Layer spacing, effective hole mass and band gap of sheets that contain zirconium

Here we look at 8 sheets that contain zirconium. Their layer spacing, effective hole mass and band gap were calculated with rev-vdW-DF2 in VASP and are given in the table.

```
crystal        form  layer spacing (Å)  hole mass (mₑ)  band gap (eV)
ZrNCl      2 layers               9.22             1.5           1.83
ZrHfSn2S8  2 layers               5.90             0.4           1.19
ZrS2       5 layers               5.82             3.2           0.89
ZrPtSe2S2  2 layers               5.92             0.7           0.42
ZrHf4Se10  2 layers               6.17             0.2           0.40
Zr2Se3S    2 layers               6.09             0.2           0.40
ZrHf2Se6   2 layers               6.17             0.2           0.38
ZrHfSe4    2 layers               6.16             0.2           0.36
```

As a rule of thumb for this table, the effective hole mass is larger in crystals whose band gap is larger. Not every pair fits. ZrNCl has a band gap of 1.83 eV and ZrS2 one of 0.89 eV, so the band gap of ZrNCl is larger, but the effective hole mass of ZrNCl is smaller: 1.5 mₑ, compared with 3.2 mₑ for ZrS2. The 5 crystals that contain selenium have a mean band gap of 0.39 eV, the others one of 1.30 eV.